**Calculated minimum direct gap, lattice parameter a and formation energy of crystals of space group P2/m that contain fluorine**

For each of 6 crystals of space group P2/m that contain fluorine, the minimum direct gap, lattice parameter a and formation energy given in the table were obtained from PBE calculations carried out with GPAW.

```
crystal  minimum direct gap (eV)  a (Å)  formation energy (eV/atom)
MgCuF3                      2.21  3.854                      -2.432
CdCuF3                      1.20  4.281                      -1.621
CaCuF3                      2.49  4.367                      -2.642
LaLuF6                      6.35  4.515                      -3.988
SrCuF3                      2.53  4.672                      -2.623
Na5AgF6                     2.57  5.837                      -2.403
```

For most pairs of crystals in the table, the one with the larger minimum direct gap also has the larger lattice parameter a. MgCuF3 and CdCuF3 go against this tendency. MgCuF3 has the larger minimum direct gap of the two (2.21 eV against 1.20 eV). Yet its lattice parameter a is smaller: 3.854 Å against 4.281 Å. Among the crystals in the table, Na5AgF6 has the largest lattice parameter a, at 5.837 Å, and MgCuF3 has the smallest lattice parameter a, at 3.854 Å.